The table below lists 10 sulfur vacancies with their maximum shift of a host atom and defect formation energy. All values were calculated with PBE in VASP.

```
crystal     crystal structure                                               defect  max. shift of a host atom (Å)  defect formation energy (eV)
Mg4ZnS5                  C2/m           S vacancy (next to 6 Mg), cell of 29 atoms                            0.1                          4.01
ZnS                       R3m            S vacancy (site 1 of 3), cell of 23 atoms                            0.7                          3.56
Zn4CdSeS4                 R3m            S vacancy (site 1 of 4), cell of 29 atoms                            0.6                          3.50
WSeS                        –     S vacancy (site 2 of 3), sheet, cell of 26 atoms                            0.1                          2.89
TiPbSO2                  P4mm                          S vacancy, cell of 29 atoms                            0.2                          2.77
Cd3SeS2                  P3m1            S vacancy (site 2 of 2), cell of 23 atoms                            0.7                          2.62
Cd2HgSeS2                P3m1           S vacancy (next to 4 Cd), cell of 23 atoms                            0.7                          2.55
SnPb5Se2S4               C2/m  S vacancy (next to 4 Pb and 2 Sn), cell of 23 atoms                            0.4                          1.96
Cd4HgS5                   R3m            S vacancy (site 3 of 5), cell of 29 atoms                            1.3                          1.88
TaS2                        –                   S vacancy, sheet, cell of 35 atoms                            1.5                          1.10
```

Crystals with a larger maximum shift of a host atom tend to have a lower defect formation energy, though not in every case. The tendency does not hold for the S vacancy in ZnS and the S vacancy in TiPbSO2. The maximum shift of a host atom of the S vacancy in ZnS is 0.7 Å and that of the S vacancy in TiPbSO2 is 0.2 Å, but the defect formation energy of the S vacancy in ZnS (3.56 eV) is higher than that of the S vacancy in TiPbSO2 (2.77 eV). Another exception is the S vacancy in Cd3SeS2: it has a larger maximum shift of a host atom than the S vacancy in SnPb5Se2S4 (0.7 Å versus 0.4 Å), but its defect formation energy is higher (2.62 eV versus 1.96 eV). The defects are neutral, and their energies are for atoms exchanged with the pure elements.